Calculated values of minimum direct gaps are given for 8 crystals of two elements. The calculations used DD-RSH-CAM in VASP. Each structure had first been relaxed with PBEsol. The mean atomic mass is fixed by the formula and does not depend on the calculations.

\begin{tabular}{lrrr}
\hline
crystal & structure & mean atomic mass (u) & minimum direct gap (eV) \\
\hline
SiO2 & P4\_12\_12 & 20 & 10.73 \\
MgO & rock salt & 20 & 8.36 \\
GeO2 & P4\_12\_12 & 35 & 7.84 \\
PbF2 & Pnma & 82 & 7.39 \\
ZnO & rock salt & 41 & 4.64 \\
Sc2Se3 & P-3m1 & 65 & 3.28 \\
ZnO & zinc blende & 41 & 3.21 \\
Y2Se3 & P-3m1 & 83 & 2.52 \\
\hline
\end{tabular}

SiO2 has the largest minimum direct gap (10.73 eV), while Y2Se3 has the smallest minimum direct gap (2.52 eV). As a tendency, a larger minimum direct gap goes with a lower mean atomic mass. For PbF2 and ZnO (zinc blende) the order is different: PbF2 has the larger minimum direct gap (7.39 eV versus 3.21 eV), while its mean atomic mass (82 u) is higher than that of ZnO (zinc blende) (41 u).